**Density, volume per atom and lattice parameter b in crystals of space group P1 that contain selenium**

The table below lists the density, volume per atom and lattice parameter b of 10 crystals of space group P1 that contain selenium. I calculated all values with PBEsol in GPAW.

```
crystal,density (g/cm³),volume per atom (Å³),b (Å)
Al3GaTeSeS2,3.380,25.87,6.9229
Rb4B4Se9S3,3.888,25.46,7.1471
Ga4TeSe2S3,4.579,23.96,6.6707
ZnCu2SnSe2S2,5.260,21.04,5.5263
TeSe5,5.755,25.12,6.6284
ZnCu2GeTeSe3,5.759,22.69,5.6751
GaInAg2TeSe3,5.855,27.11,6.1082
Te5Se7,6.075,27.12,8.2045
Te4Se5,6.117,27.30,6.8690
Zr3HfSe8,6.718,22.33,6.3748
```

The lattice parameter b and the volume per atom largely move in step: the larger the one, the larger the other, as a rule. Ga4TeSe2S3 and GaInAg2TeSe3 break the pattern. With 6.6707 Å, Ga4TeSe2S3 has the larger lattice parameter b (against 6.1082 Å for GaInAg2TeSe3), while its volume per atom of 23.96 Å³ is smaller than the 27.11 Å³ of GaInAg2TeSe3. Te5Se7 has the largest lattice parameter b here (8.2045 Å), while ZnCu2SnSe2S2 sits at the other end with 5.5263 Å. I should add that calculations of this kind say nothing about whether every one of these crystals can be made. Some exist only on paper.